# Values of bulk modulus and Young's modulus for crystals that contain nitrogen

This table covers 18 crystals that contain nitrogen. For each it gives bulk modulus and Young's modulus, as calculated with MACE-MPA-0 using MACE.

\begin{tabular}{lrr}
\hline
crystal & bulk modulus (GPa) & Young's modulus (GPa) \\
\hline
Ga3BP3N (Amm2) & 65.60 & 91.79 \\
GaIn3SbN3 (Pmm2) & 84.68 & 84.83 \\
Al4In2As3N3 (Cm) & 94.22 & 94.40 \\
VMnPN (Cc) & 125.57 & 121.06 \\
ScAlB2N4 (P1) & 128.88 & 131.26 \\
ScHf4AlN2 (P-6m2) & 129.74 & 196.13 \\
ZrHfSiN4 (I2\_12\_12\_1) & 154.04 & 186.49 \\
AlGa2N3 (Cmc2\_1) & 162.55 & 255.59 \\
Zn4Si2GeSnN8 (P1) & 166.91 & 226.20 \\
Sc2InN3 (Immm) & 172.92 & 293.15 \\
Sc5InN6 (C2/m) & 186.58 & 332.96 \\
Sc2AlInN4 (Pmmm) & 202.53 & 315.83 \\
Ta3NbV2N3 (P1) & 262.51 & 263.96 \\
HfTi5N6 (P-31m) & 270.48 & 359.19 \\
Ta5Nb5N12 (P321) & 283.78 & 412.77 \\
TiTaN2 (Amm2) & 327.11 & 372.05 \\
HfNb5N6 (P-31m) & 362.18 & 391.50 \\
TaMoN2 (P6\_3/mmc) & 423.12 & 448.11 \\
\hline
\end{tabular}

Of these crystals, TaMoN2 has the highest Young's modulus, at 448.11 GPa. GaIn3SbN3 has the lowest Young's modulus, at 84.83 GPa. Most pairs of crystals follow one pattern. The one with the higher Young's modulus also has the higher bulk modulus.

Compare Sc5InN6 and Ta3NbV2N3. The Young's modulus is higher for Sc5InN6 (332.96 GPa) than for Ta3NbV2N3 (263.96 GPa). The bulk modulus is lower for Sc5InN6 (186.58 GPa) than for Ta3NbV2N3 (262.51 GPa). Crystals that contain tantalum, 4 of them, have a mean Young's modulus of 374.22 GPa. The remaining ones have a mean of 220.03 GPa.